## Crystals of space group P3m1 that contain sulfur and their band gap and volume per atom

The table below holds 8 crystals of space group P3m1 that contain sulfur. Its columns give the band gap and volume per atom. The values come from calculations with vdW-DF-C09 in SIESTA 5.4.2.

```
crystal	band gap (eV)	volume per atom (Å³)
Nb2TeS3	0.000	20.445
Mg2TeS	1.631	27.974
Cd4TeS3	0.000	27.240
ZrHf2Se5S	0.358	24.248
Cd2SeS	0.678	26.979
Ge2TeS3	0.000	21.518
Mo2SeS3	0.681	18.000
CdHgTeS	0.000	29.945
```

Compare the band gap with the volume per atom. No clear pattern connects the two in this table. Split the table into two groups. The 3 crystals that contain cadmium average 28.055 Å³ in volume per atom. The rest average 22.437 Å³. Compare Cd2SeS with Mo2SeS3. The band gap is almost equal, 0.678 eV against 0.681 eV. The volume per atom, however, is 26.979 Å³ against 18.000 Å³.